# Calculated band gaps across crystals that contain zinc

For 19 crystals that contain zinc, we calculate the band gaps with LDA, running the calculations in GPAW with local orbitals, and collect the results in the table below. The structures come from an earlier relaxation with PBEsol. One column, the mean atomic mass, stands apart: the formula determines it, not the calculations.

```
crystal     structure  band gap (eV)  mean atomic mass (u)
ZnCd3SeS3          Cm          0.843                  72.2
ZnHgSe2          P3m1          0.000                 106.0
MgZnSe2          P3m1          1.451                  61.9
ZnCu        CsCl type          0.000                  64.5
ZnBeS2           P3m1          3.041                  34.6
ZnBeSe2          P3m1          2.105                  58.1
ZnCd2S3          P3m1          1.034                  64.4
ZnPbSeS           R3m          0.000                  95.9
ZnPbSe2          P3m1          0.444                 107.6
ZnHg2SeS2       I-4m2          0.000                 101.6
MgZnS2           P3m1          2.262                  38.5
ZnTe         wurtzite          1.181                  96.5
LiZnPtSn        F-43m          0.000                  96.5
ZnCd2SeS2       I-4m2          0.845                  72.2
ZnCdSiGeO6         R3          2.347                  37.4
ZnCdSeS           R3m          0.970                  72.2
ZnCdSe2          P3m1          0.530                  83.9
Mg2Zn3CdS6       P31m          1.984                  45.8
CaZn2P2         P-3m1          0.730                  46.6
```

The mean band gap reaches 1.899 eV in the 3 crystals that contain magnesium and 0.879 eV in the remaining crystals. Crystals with a larger band gap mostly have a lower mean atomic mass. The trend does not hold for ZnTe and ZnCu. The band gap of ZnTe (1.181 eV) exceeds that of ZnCu (0.000 eV), while the mean atomic mass of ZnTe (96.5 u) is higher than the 64.5 u of ZnCu.